**Crystals that contain tantalum compared by mean nearest-neighbour distance, minimum direct gap and density**

The table below lists the mean nearest-neighbour distance, minimum direct gap and density of 7 crystals that contain tantalum, all calculated with r2SCAN+SOC in the unnamed plane-wave code.

| crystal | structure | mean nearest-neighbour distance (Å) | minimum direct gap (eV) | density (g/cm³) |
|---|---|---|---|---|
| Ta2O5 | C2/m | 1.8667 | 3.820 | 6.0 |
| Ta2O5 | C2/c | 1.8900 | 3.836 | 8.8 |
| Li7TaO6 | R3 | 1.9157 | 5.172 | 4.2 |
| LaTaO4 | Pbca | 2.0331 | 3.219 | 7.7 |
| SrTaNO2 | Pmc2_1 | 2.0867 | 1.581 | 7.9 |
| SrTaNO2 | C2/m | 2.1310 | 1.390 | 7.9 |
| K2TaNbO6 | P4/mmm | 2.1602 | 2.398 | 5.8 |

The largest minimum direct gap in the table belongs to Li7TaO6, at 5.172 eV, and the smallest to SrTaNO2 (C2/m), at 1.390 eV. There is a tendency, rather than a strict rule, for a larger mean nearest-neighbour distance to accompany a smaller minimum direct gap. The trend does not hold for Li7TaO6 and Ta2O5 (C2/m). Although the mean nearest-neighbour distance of Li7TaO6 is larger (1.9157 Å against 1.8667 Å), its minimum direct gap of 5.172 eV is larger than the 3.820 eV of Ta2O5 (C2/m).